## Outward shift of the neighbours, defect formation energy and maximum shift of a host atom in silver vacancies in crystals that contain silver from calculations

This table lists the outward shift of the neighbours, defect formation energy and maximum shift of a host atom of 7 silver vacancies in crystals that contain silver. The values were calculated with PBE in GPAW.

```
crystal   crystal structure                                      defect  mean outward shift of neighbours (Å)  defect formation energy (eV)  max. shift of a host atom (Å)
Al3Ag            Cu3Au type                Ag vacancy, cell of 31 atoms                                   0.0                           0.6                          0.049
Zr2Ag                I4/mmm                Ag vacancy, cell of 26 atoms                                   0.0                           1.3                          0.078
Ga2Ag                P4/mmm                Ag vacancy, cell of 23 atoms                                  −0.1                           0.3                          0.155
AgSn2              fluorite                Ag vacancy, cell of 23 atoms                                  −0.2                           0.3                          0.161
ZnAg              CsCl type                Ag vacancy, cell of 31 atoms                                  −0.2                           0.5                          0.164
BaAg2Se2             I4/mmm                Ag vacancy, cell of 24 atoms                                  −0.1                           0.6                          0.187
NaAgCl2                P2/m  Ag vacancy (site 2 of 2), cell of 23 atoms                                   0.1                           0.8                          0.352
```

The maximum shift of a host atom ranges from 0.049 Å for the Ag vacancy in Al3Ag to 0.352 Å for the Ag vacancy in NaAgCl2. Knowing the outward shift of the neighbours of a crystal in this table does not help much to guess its maximum shift of a host atom. The defects are neutral. Their energies are for atoms exchanged with the pure elements.